Calculated band gap and mean nearest-neighbour distance for crystals of space group C2/m that contain sulfur

The table below lists band gap and mean nearest-neighbour distance for 11 crystals of space group C2/m that contain sulfur. All values are calculated, using rev-vdW-DF2 in Quantum ESPRESSO 7.5.

| crystal | band gap (eV) | mean nearest-neighbour distance (Å) |
|---|---|---|
| Cd3Bi2S2Cl8 | 2.65 | 2.6218 |
| ZrSn3S8 | 0.32 | 2.5809 |
| Zr3HfS8 | 0.74 | 2.5596 |
| Zr2Hf3S10 | 0.84 | 2.5513 |
| ZrHf4S10 | 0.85 | 2.5469 |
| Mo2Sn3S10 | 0.00 | 2.5043 |
| PtSn2S6 | 0.98 | 2.4816 |
| PtSeS | 0.00 | 2.4483 |
| TiPtSe3S | 0.00 | 2.4354 |
| SiSI2 | 0.00 | 2.4271 |
| ReWS4 | 0.00 | 2.3969 |

There is a rough trend. A larger band gap mostly comes with a larger mean nearest-neighbour distance. Compare PtSn2S6 with ZrSn3S8. PtSn2S6 has a larger band gap (0.98 eV against 0.32 eV). Its mean nearest-neighbour distance, though, is smaller: 2.4816 Å against 2.5809 Å.